## Calculated volume per atom and density for crystals of space group P6_3/mmc

Calculations with r2SCAN in GPAW give the volume per atom and density shown here. The set holds 11 crystals of space group P6_3/mmc. The formula fixes the mean atomic mass. It is not an output of the calculations.

```
crystal,volume per atom (Å³),mean atomic mass (u),density (g/cm³)
HfOs2,16.450,186.3,18.81
WMo3C4,10.449,65.0,10.32
V3Pb,16.162,90.0,9.25
WP2,16.640,81.9,8.18
HfV4C3,11.245,52.3,7.72
SrAgBi,30.301,134.8,7.39
Nb4SiC3,12.541,54.5,7.21
AgC,15.269,59.9,6.52
SrTiTe3,31.285,103.7,5.50
Ti3C2,12.304,33.5,4.52
MgCN2,10.845,16.1,2.46
```

Compare the two ends. SrTiTe3 shows the largest volume per atom, 31.285 Å³. WMo3C4 shows the smallest volume per atom, 10.449 Å³. Look at mean atomic mass and volume per atom side by side. A higher mean atomic mass usually comes with a larger volume per atom. WMo3C4 goes against this. Its mean atomic mass is higher than that of Ti3C2, 65.0 u against 33.5 u. Yet its volume per atom is smaller: 10.449 Å³ against 12.304 Å³. A mean volume per atom of 12.109 Å³ holds for the 6 crystals that contain carbon. The remaining crystals average 22.168 Å³.